**Computed mean nearest-neighbour distance, maximum zone-centre phonon frequency without LO shift and shear modulus in crystals with the half-Heusler structure**

For 8 crystals with the half-Heusler structure, the mean nearest-neighbour distance, maximum zone-centre phonon frequency without LO shift and shear modulus were calculated with vdW-DF-cx, using SIESTA. The values are collected below.

| crystal | mean nearest-neighbour distance (Å) | max. phonon at Γ, no LO shift (cm⁻¹) | shear modulus (GPa) |
|---|---|---|---|
| LiMgAl | 2.76 | 397.85 | 5.8 |
| BaMgGe | 3.16 | 189.81 | 9.2 |
| SrMgGe | 3.04 | 209.10 | 18.1 |
| ScPdAs | 2.64 | 227.04 | 39.2 |
| ScPdP | 2.58 | 265.00 | 41.9 |
| HfPtSi | 2.63 | 274.12 | 70.3 |
| HfNiGe | 2.52 | 240.31 | 77.5 |
| HfNiSi | 2.49 | 310.94 | 92.4 |

The mean nearest-neighbour distance and the shear modulus tend to run against each other. A larger mean nearest-neighbour distance usually comes with a lower shear modulus. Compare BaMgGe and LiMgAl: the mean nearest-neighbour distance is 3.16 Å for BaMgGe and 2.76 Å for LiMgAl, while the shear modulus is 9.2 GPa and 5.8 GPa. So here the larger mean nearest-neighbour distance goes with the higher shear modulus. The mean shear modulus is 80.1 GPa for the 3 crystals that contain hafnium and 22.8 GPa for those that do not.